## Table of maximum zone-centre phonon frequency without LO shift and lattice parameter a for crystals with the zinc-blende structure

The table lists the maximum zone-centre phonon frequency without LO shift and lattice parameter a of 13 crystals with the zinc-blende structure, as calculated with PET-MAD-S 1.6 in UPET 0.3.1.

| crystal | max. phonon at Γ, no LO shift (cm⁻¹) | a (Å) |
|---|---|---|
| GePb | 189 | 6.368 |
| GaBi | 186 | 6.357 |
| AgTe | 145 | 6.256 |
| AgBr | 106 | 6.249 |
| GaSb | 221 | 6.138 |
| TaGe | 236 | 5.812 |
| BeTe | 438 | 5.659 |
| AgS | 217 | 5.647 |
| PtGe | 228 | 5.567 |
| CuS | 287 | 5.166 |
| InN | 458 | 4.996 |
| RuN | 588 | 4.530 |
| CuO | 297 | 4.468 |

The highest maximum zone-centre phonon frequency without LO shift in the table is found for RuN (588 cm⁻¹), the lowest for AgBr (106 cm⁻¹). Where the lattice parameter a is larger, the maximum zone-centre phonon frequency without LO shift is usually lower.

An exception is seen for GePb and AgBr: GePb has the larger lattice parameter a of the two (6.368 Å against 6.249 Å), yet its maximum zone-centre phonon frequency without LO shift is higher (189 cm⁻¹ against 106 cm⁻¹). Values of maximum zone-centre phonon frequency without LO shift of 438 cm⁻¹ for BeTe and 217 cm⁻¹ for AgS are found, despite nearly equal values of lattice parameter a of 5.659 Å and 5.647 Å.